Density of states near the Fermi level, maximum shift of a host atom and maximum atomic spin moment calculated for point defects in crystals that contain nickel

We calculated the density of states near the Fermi level, maximum shift of a host atom and maximum atomic spin moment of 9 point defects in crystals that contain nickel with PBE in VASP. The table gives the values.

\begin{tabular}{lrrrrr}
\hline
crystal & crystal structure & defect & DOS within 0.4 eV of the Fermi level (states/eV per atom) & max. shift of a host atom (Å) & max. spin moment of an atom (μB) \\
\hline
Fe6NiPt & Fm-3m & Fe-on-Ni antisite, cell of 32 atoms & 1.1 & 0.020 & 2.714 \\
FeNi3 & Cu3Au type & H interstitial, cell of 33 atoms & 0.9 & 0.030 & 2.934 \\
Fe2Ni3Pt3 & P-4m2 & Ni vacancy (next to 4 Fe, 4 Ni and 4 Pt), cell of 31 atoms & 0.9 & 0.044 & 3.103 \\
FeNi6Pt & P4/mmm & Ni-on-Pt antisite, cell of 32 atoms & 1.2 & 0.048 & 2.909 \\
FeNi & R-3m & Fe vacancy, cell of 31 atoms & 1.1 & 0.048 & 2.602 \\
Ni2Pt & CdI2 type & Ni vacancy, cell of 26 atoms & 1.4 & 0.049 & 0.811 \\
Ni3Sn & P6\_3/mmc & Sn vacancy, cell of 23 atoms & 1.0 & 0.066 & 0.100 \\
CoNiSi & half-Heusler & Si-on-Co antisite, cell of 24 atoms & 1.1 & 0.088 & 1.121 \\
Ni & hcp & O interstitial, cell of 37 atoms & 1.6 & 0.144 & 0.676 \\
\hline
\end{tabular}

The maximum shift of a host atom and the maximum atomic spin moment mostly ran in opposite directions: crystals with a larger maximum shift of a host atom generally showed a smaller maximum atomic spin moment. The tendency did not hold for the Ni vacancy in Fe2Ni3Pt3 and the Fe-on-Ni antisite in Fe6NiPt. Although the maximum shift of a host atom of the Ni vacancy in Fe2Ni3Pt3 was larger (0.044 Å, compared with 0.020 Å), its maximum atomic spin moment came out larger (3.103 μB, compared with 2.714 μB).